Computed mean nearest-neighbour distance, density and product of resistivity and mean free path for crystals of four elements

You'll find 9 crystals of four elements listed below together with their mean nearest-neighbour distance, density and product of resistivity and mean free path, each calculated with PBEsol using VASP.

| crystal | structure | mean nearest-neighbour distance (Å) | density (g/cm³) | resistivity × mean free path (×10⁻¹⁶ Ω m²) |
|---|---|---|---|---|
| MnFeCoNi | P3m1 | 2.38 | 9.33 | 5.854 |
| TaNbVC3 | P3m1 | 2.16 | 9.72 | 9.225 |
| TaV2MoGe2 | P4mm | 2.55 | 9.92 | 10.502 |
| TaWMoAs3 | R3 | 2.56 | 11.65 | 11.863 |
| Nb2VCN2 | C2 | 2.16 | 7.55 | 11.912 |
| NbW2CN2 | Cm | 2.17 | 13.41 | 12.240 |
| In2Ag2SnSb | P-4m2 | 2.87 | 7.77 | 12.437 |
| Al3NiCuIr | P4mm | 2.53 | 8.63 | 18.649 |
| V2WCN2 | P3m1 | 2.09 | 9.88 | 28.951 |

Comparing density with product of resistivity and mean free path across these crystals, I find no recognisable pattern. With a product of resistivity and mean free path of 11.863 ×10⁻¹⁶ Ω m², TaWMoAs3 is very close to Nb2VCN2 at 11.912 ×10⁻¹⁶ Ω m². Their density is another matter, at 11.65 g/cm³ and 7.55 g/cm³ respectively.